Effective hole mass and band gap for a set of crystals that contain silver

The effective hole mass and band gap in the following table are calculated values. They were obtained with HLE16 in VASP for 7 crystals that contain silver. Note the two steps: the structures were relaxed with HSE06, and the properties were calculated afterwards with a different method. You do not need a calculation for the mean atomic mass: it is determined by the formula alone.

| crystal | structure | mean atomic mass (u) | hole mass (mₑ) | band gap (eV) |
|---|---|---|---|---|
| CdAg2I4 | I-42m | 119.39 | 1.3 | 3.3 |
| Cd2CuAg3I8 | C2 | 116.23 | 1.4 | 3.0 |
| CdCuAgI4 | I-4 | 113.06 | 1.2 | 2.9 |
| Cd2Cu3AgI8 | C2 | 109.89 | 1.2 | 2.8 |
| NbAg3Te3Se | Ima2 | 109.79 | 0.8 | 1.2 |
| Ag2SiSe3 | Cmc2_1 | 80.12 | 1.1 | 1.5 |
| LaAlAg2O4 | C2/m | 55.70 | 3.0 | 2.2 |

On the whole, the band gap rises with the mean atomic mass: where the mean atomic mass is higher, the band gap is mostly larger too. NbAg3Te3Se and LaAlAg2O4 go against this tendency. The mean atomic mass is 109.79 u for NbAg3Te3Se and 55.70 u for LaAlAg2O4, so it is higher for NbAg3Te3Se, but the band gap of NbAg3Te3Se is smaller: 1.2 eV compared with 2.2 eV. The band gap ranges from 1.2 eV for NbAg3Te3Se to 3.3 eV for CdAg2I4. If you split the table into the 4 crystals that contain cadmium and the rest, the mean band gap is 3.0 eV for the first group and 1.6 eV for the second. A close mean atomic mass does not mean a close band gap. For Cd2Cu3AgI8, the mean atomic mass is 109.89 u and the band gap 2.8 eV, for NbAg3Te3Se the mean atomic mass is 109.79 u and the band gap 1.2 eV.